Calculated density and mean nearest-neighbour distance of crystals that contain tin

The table lists the density and mean nearest-neighbour distance of 16 crystals that contain tin, calculated with SevenNet-0 in SevenNet 0.13.0. The mean atomic mass given in the table derives from the formula alone.

```
crystal	structure	density (g/cm³)	mean nearest-neighbour distance (Å)	mean atomic mass (u)
Si11Sn	Pmm2	2.78	2.38	35.64
SrMg2Sn2S5	I4/mmm	3.78	2.62	53.40
Si4Ge5Sn	I-4m2	4.26	2.45	59.42
Ca2TiSnO6	Fm-3m	4.51	2.13	34.27
Hf2Sn2SeS7	Cm	5.14	2.57	74.82
Si2GeSnO8	P2/m	5.40	1.84	31.29
CdSnO3	R-3	6.82	2.12	55.82
BaSrHfSnO6	P4/nmm	7.12	2.25	61.81
CaCuAuSn2	P1	7.64	2.78	107.60
Hf2GeSnO8	Imm2	7.81	1.99	56.36
CoRuSn8	I-4c2	7.97	2.73	110.97
SrHfSnPbO6	P4/mmm	8.10	2.23	68.80
Cu3Ag6Pd3Sn4	Cm	9.78	2.81	102.00
NiAu2Sn3	R-3c	10.33	2.73	134.79
CoNiPd4Sn2	Pmmm	10.50	2.73	97.59
Li2Au3Sn	C2/m	11.25	2.79	120.58
```

A higher mean atomic mass tends to accompany a higher density, though not in every case. Hf2Sn2SeS7 and Hf2GeSnO8 are one exception. Hf2Sn2SeS7 has the higher mean atomic mass of the two, 74.82 u compared with 56.36 u, while its density, 5.14 g/cm³, is lower than that of Hf2GeSnO8, 7.81 g/cm³. Although its atoms are heavier, Hf2Sn2SeS7 is the less dense of the two because they occupy more space, with a volume per atom of 24.1 Å³ against 12.0 Å³ for Hf2GeSnO8. The tendency is also not followed by SrMg2Sn2S5 relative to Si2GeSnO8: with a higher mean atomic mass (53.40 u as opposed to 31.29 u), SrMg2Sn2S5 has a lower density (3.78 g/cm³ as opposed to 5.40 g/cm³). For SrMg2Sn2S5, the heavier atoms are more than offset by a larger volume per atom, 23.4 Å³ compared with 9.6 Å³ for Si2GeSnO8, and SrMg2Sn2S5 is consequently less dense than Si2GeSnO8. Li2Au3Sn has the highest density in the table, 11.25 g/cm³. The lowest value, 2.78 g/cm³, belongs to Si11Sn. The mean density is 4.15 g/cm³ for the 3 crystals that contain silicon and 7.75 g/cm³ for the rest.